### Films with (11-20) faces: computed band gap and surface energy

We calculated band gap and surface energy for 13 films with (11-20) faces with PBE in VASP 6.6.1, and the results are collected in the table below.

| crystal | crystal structure | film | band gap (eV) | surface energy (J/m²) |
|---|---|---|---|---|
| Na3Li3Bi2(11-20) | P-6m2 | 10.4 Å | 0.4 | 0.28 |
| Ag(11-20) | hcp | 4.4 Å | 0.0 | 0.88 |
| TiNbN2(11-20) | P-6m2 | 7.4 Å | 0.0 | 2.60 |
| CuAuI2(11-20) | P3m1 | 4.4 Å | 1.7 | 0.00 |
| Li2F(11-20) | CdI2 type | 5.8 Å | 0.0 | 0.41 |
| Be(11-20) | hcp | 10.2 Å | 0.0 | 2.11 |
| AgSbTeSe(11-20) | P3m1 | 6.4 Å | 0.2 | 0.23 |
| MgCd2SeS2(11-20) | P3m1 | 4.2 Å | 2.4 | 0.31 |
| BaCuP(11-20) | P6_3/mmc | 4.2 Å | 0.9 | 0.57 |
| CaSi2(11-20) | CdI2 type | 3.9 Å | 0.0 | 0.83 |
| NiRu(11-20) | R-3m | 6.6 Å | 0.0 | 2.49 |
| Cd3Hg2SeS4(11-20) | R3m | 8.5 Å | 1.2 | 0.24 |
| LiCoO2(11-20) | R-3m | 5.7 Å | 0.0 | 1.99 |

Of all the crystals listed, TiNbN2(11-20) has the highest surface energy (2.60 J/m²) and CuAuI2(11-20) the lowest (0.00 J/m²). Sorting by band gap mostly sorts by surface energy in reverse: crystals with a larger band gap generally show a lower surface energy. MgCd2SeS2(11-20) and AgSbTeSe(11-20) are a case where it does not hold. MgCd2SeS2(11-20) has 2.4 eV for band gap and AgSbTeSe(11-20) has 0.2 eV, yet the surface energy of MgCd2SeS2(11-20) is higher, at 0.31 J/m² against 0.23 J/m². The 3 crystals that contain selenium have a mean surface energy of 0.26 J/m², against 1.22 J/m² for the rest.